Calculated minimum direct gap, effective electron mass and effective hole mass of crystals of three elements

Listed: minimum direct gap, effective electron mass and effective hole mass of 8 crystals of three elements, computed with PBE in CP2K 2026.2. Prior to these calculations, all structures had been relaxed with r2SCAN.

| crystal | minimum direct gap (eV) | electron mass (mₑ) | hole mass (mₑ) |
|---|---|---|---|
| Hf3TiO8 (Pm-3m) | 1.61 | 1.617 | 0.7 |
| Zr3HfS8 (P1) | 1.07 | 0.669 | 0.5 |
| Ca5ZnO6 (P-6m2) | 2.60 | 0.494 | 3.7 |
| AlBP2 (P3m1) | 0.92 | 0.435 | 0.4 |
| ZrSiC2 (P6_3mc) | 0.74 | 0.224 | 0.2 |
| Mg3Zn5S8 (Pm) | 2.53 | 0.208 | 0.5 |
| Al4Sb3As (Amm2) | 0.48 | 0.108 | 0.2 |
| ZnHgS2 (P6_3mc) | 0.39 | 0.065 | 0.2 |

A tendency is seen: as the effective electron mass rises, the effective hole mass mostly rises with it. The trend is not followed by AlBP2 and Mg3Zn5S8. The effective electron mass of AlBP2 is larger (0.435 mₑ, against 0.208 mₑ for Mg3Zn5S8), while the effective hole mass of AlBP2, at 0.4 mₑ, is smaller than the 0.5 mₑ of Mg3Zn5S8. At 1.617 mₑ, the effective electron mass of Hf3TiO8 is the largest in the table. The smallest is that of ZnHgS2, at 0.065 mₑ.